For 16 films that contain phosphorus, the surface energy and mean nearest-neighbour distance were calculated with PET-MAD-S 1.6, using UPET, and are collected in the table.

```
crystal          crystal structure    film  surface energy (J/m²)  mean nearest-neighbour distance (Å)
InBP2(11-20)                   R3m   3.6 Å                    0.2                                2.040
InSb2P3(11-20)               P-6m2   4.6 Å                    0.3                                2.589
In2AsP(11-20)                 P3m1   8.4 Å                    0.6                                2.548
InP(10-10)                wurtzite  14.6 Å                    0.6                                2.522
GaInP2(11-20)                 P3m1  10.0 Å                    0.6                                2.390
Al4AsP3(010)                    Cm   3.9 Å                    0.8                                2.304
Ca2P(11-20)                   R-3m   6.2 Å                    0.8                                2.725
AlGa2AsP2(010)                  Cm   7.8 Å                    0.8                                2.351
Al5As4P(11-20)                 R3m   8.0 Å                    0.9                                2.401
AlP(10-10)                wurtzite  16.7 Å                    0.9                                2.338
Al2AsP(100)                  P-4m2  13.9 Å                    0.9                                2.386
Al3Ga2AsP4(010)                 Cm   5.8 Å                    1.0                                2.343
BP(10-10)                 wurtzite   8.3 Å                    1.7                                1.902
Nb2AsP(010)                     Pc   4.8 Å                    1.8                                2.509
NbP(110)                    I4_1md   7.0 Å                    2.2                                2.451
Ta2AsP(100)                   Imm2   8.4 Å                    2.6                                2.488
```

No consistent tendency links the surface energy to the mean nearest-neighbour distance among the listed crystals.